# Calculated volume per atom, density and formation energy of crystals of space group Cmmm

Using UPET 0.3.1, the volume per atom, density and formation energy were calculated at the PET-OMat-S level for 18 crystals of space group Cmmm, and the values are summarised in the following table. The mean atomic mass given in the table is derived from the composition alone and is not a result of the calculations.

| crystal | volume per atom (Å³) | mean atomic mass (u) | density (g/cm³) | formation energy (eV/atom) |
|---|---|---|---|---|
| Ge3SnSe4 | 24.0 | 82 | 5.65 | -0.252 |
| Nb8N5 | 13.0 | 63 | 8.01 | -0.876 |
| VSi | 13.0 | 40 | 5.06 | -0.309 |
| HfSn2Pb3S9 | 26.0 | 88 | 5.64 | -0.424 |
| PtRuS4 | 18.2 | 71 | 6.44 | -0.133 |
| YSc2AlN4 | 11.6 | 33 | 4.69 | -1.619 |
| VFe | 12.0 | 53 | 7.38 | -0.095 |
| Al8Ni5Cu2Ru | 12.5 | 46 | 6.12 | -0.555 |
| Y2AlGaCo8 | 14.3 | 62 | 7.24 | -0.251 |
| MgCd3Se4 | 23.1 | 85 | 6.08 | -0.655 |
| GdGa2Ni | 18.6 | 89 | 7.94 | -0.629 |
| TiCoNi2Si8 | 14.2 | 37 | 4.39 | -0.253 |
| Zr2InFeCo | 17.4 | 82 | 7.85 | -0.283 |
| FeNi3 | 11.0 | 58 | 8.75 | -0.041 |
| MnIr5 | 14.1 | 169 | 19.90 | -0.114 |
| TaW4Mo3 | 16.2 | 151 | 15.38 | -0.035 |
| Al3Ag | 16.8 | 47 | 4.67 | -0.003 |
| Fe2CoSn3 | 17.8 | 88 | 8.21 | -0.013 |

At 19.90 g/cm³, the density of MnIr5 is the highest in the set. The lowest value, 4.39 g/cm³, belongs to TiCoNi2Si8. In general, the mean atomic mass tends to be higher where the density is higher.

This tendency is not without exceptions. FeNi3 has a higher density than HfSn2Pb3S9 (8.75 g/cm³ against 5.64 g/cm³), yet its mean atomic mass is lower (58 u against 88 u). Its heavier atoms notwithstanding, HfSn2Pb3S9 is less dense than FeNi3. This follows from the greater room each atom occupies in HfSn2Pb3S9: 26.0 Å³, against 11.0 Å³. A further exception is VFe: its density of 7.38 g/cm³ is higher than that of Ge3SnSe4 (5.65 g/cm³), yet its mean atomic mass, 53 u, is lower than the 82 u found for Ge3SnSe4. Since density is the mean atomic mass divided by the volume per atom, the larger volume per atom of Ge3SnSe4 (24.0 Å³, compared with 12.0 Å³ for VFe) accounts for its lower density, even though its atoms are heavier.